### Calculated density of states near the Fermi level and volume per atom of crystals that contain boron

The table below gives the density of states near the Fermi level and volume per atom of 9 crystals that contain boron, all calculated with PBEsol in Quantum ESPRESSO.

```json
[
  {"crystal": "Al2BSb3", "structure": "P3m1", "DOS within 0.2 eV of the Fermi level (states/eV per atom)": 0.038, "volume per atom (Å³)": 25.3},
  {"crystal": "NbCrB7C", "structure": "Pm", "DOS within 0.2 eV of the Fermi level (states/eV per atom)": 0.137, "volume per atom (Å³)": 7.9},
  {"crystal": "AlB2AsN2", "structure": "Cm", "DOS within 0.2 eV of the Fermi level (states/eV per atom)": 0.148, "volume per atom (Å³)": 15.4},
  {"crystal": "PdB", "structure": "Pnma", "DOS within 0.2 eV of the Fermi level (states/eV per atom)": 0.396, "volume per atom (Å³)": 10.2},
  {"crystal": "ScB4As5", "structure": "R3m", "DOS within 0.2 eV of the Fermi level (states/eV per atom)": 0.398, "volume per atom (Å³)": 15.4},
  {"crystal": "MoB", "structure": "Cmcm", "DOS within 0.2 eV of the Fermi level (states/eV per atom)": 0.449, "volume per atom (Å³)": 10.1},
  {"crystal": "VMnAlB2", "structure": "Amm2", "DOS within 0.2 eV of the Fermi level (states/eV per atom)": 0.595, "volume per atom (Å³)": 9.4},
  {"crystal": "Ni2B", "structure": "I4/mcm", "DOS within 0.2 eV of the Fermi level (states/eV per atom)": 0.602, "volume per atom (Å³)": 8.5},
  {"crystal": "InBSCl4", "structure": "F-43m", "DOS within 0.2 eV of the Fermi level (states/eV per atom)": 1.574, "volume per atom (Å³)": 23.6}
]
```

The density of states near the Fermi level and the volume per atom show no clear relation in this table. The density of states near the Fermi level ranges from 0.038 states/eV per atom for Al2BSb3 to 1.574 states/eV per atom for InBSCl4.